Listed here are the volume per atom, Poisson's ratio and bulk modulus of 10 crystals of three elements. All values were obtained from SevenNet-0+D3(BJ) calculations run in SevenNet.

```
crystal	structure	volume per atom (Å³)	Poisson's ratio	bulk modulus (GPa)
Sn3Se4S2	P-1	24.134	0.3089	32.38
BaLiH3	cubic perovskite	12.302	0.2110	44.14
MgMnS2	P-4m2	21.500	0.3670	58.62
ZrSi5N8	F-43m	9.256	0.3696	307.50
Sc2Br3F3	R3	22.930	0.3179	23.35
SiGe5N8	F-43m	9.756	0.2720	259.92
In2TeSe	P-3m1	32.561	0.3850	28.71
ThCaBr6	Pmma	28.813	0.3202	26.04
TiNiGe	half-Heusler	14.761	0.4007	161.32
CsRbS	P4/nmm	39.019	0.3440	15.57
```

Bulk modulus and volume per atom run roughly against each other: the crystals with a higher bulk modulus mostly have a smaller volume per atom. A counterexample is given by In2TeSe and Sc2Br3F3. Although In2TeSe has the higher bulk modulus (28.71 GPa against 23.35 GPa), a larger volume per atom is obtained for it (32.561 Å³ against 22.930 Å³). The mean volume per atom is 28.218 Å³ for the 3 crystals that contain sulfur and 18.626 Å³ for all others in the table.